Calculated gap between filled and empty levels and defect formation energy of point defects in crystals that contain zinc

The table holds calculated gap between filled and empty levels and defect formation energy of 14 point defects in crystals that contain zinc. Method: PBE. Program: VASP.

| crystal | crystal structure | defect | gap between filled and empty levels (eV) | defect formation energy (eV) |
|---|---|---|---|---|
| MgZn3O4 | Pmm2 | Zn vacancy (site 2 of 2), cell of 31 atoms | 0.000 | 5.479 |
| ZnBeS2 | P3m1 | Be-on-Zn antisite, −3% biaxial strain in the (0001) plane, cell of 36 atoms | 2.922 | −0.876 |
| MgZnCdO3 | Cm | Cd interstitial, cell of 37 atoms | 0.000 | 2.676 |
| Li6ZnO4 | P4_2/nmc | H interstitial, cell of 45 atoms | 0.179 | 2.311 |
| Zn2SiO4 | I-42d | Zn interstitial, cell of 29 atoms | 1.049 | 4.159 |
| LiZnN | half-Heusler | N vacancy, cell of 47 atoms | 0.000 | 2.508 |
| ZnAl2Se4 | I-4 | Zn-on-Al antisite (site 2 of 2), cell of 35 atoms | 0.000 | 1.773 |
| MgZn5S6 | Cm | S vacancy (site 1 of 6), cell of 35 atoms | 1.979 | 3.641 |
| ZnTe | I-4m2 | Zn-on-Te antisite, −1% biaxial strain in the (001) plane, cell of 32 atoms | 0.723 | 3.985 |
| Zn4S3O | P-43m | H interstitial, cell of 33 atoms | 0.000 | 0.826 |
| ZnCr2Se4 | spinel | Cr vacancy, cell of 27 atoms | 0.000 | 2.867 |
| ZnCdSeS | Pmm2 | Cd interstitial, cell of 33 atoms | 0.760 | 2.679 |
| Zn7HgSe2S6 | Cm | S vacancy (site 6 of 6), cell of 31 atoms | 1.386 | 3.380 |
| ZnGaTlO4 | R3m | Ga-on-Tl antisite, cell of 28 atoms | 0.372 | −2.511 |

The crystals that contain sulfur number 5. Their gap between filled and empty levels is 1.409 eV on average, against 0.258 eV for the others. Here the gap between filled and empty levels says little about the defect formation energy. No clear trend is seen. Defect energies are given for neutral defects. Atoms are exchanged with the pure elements.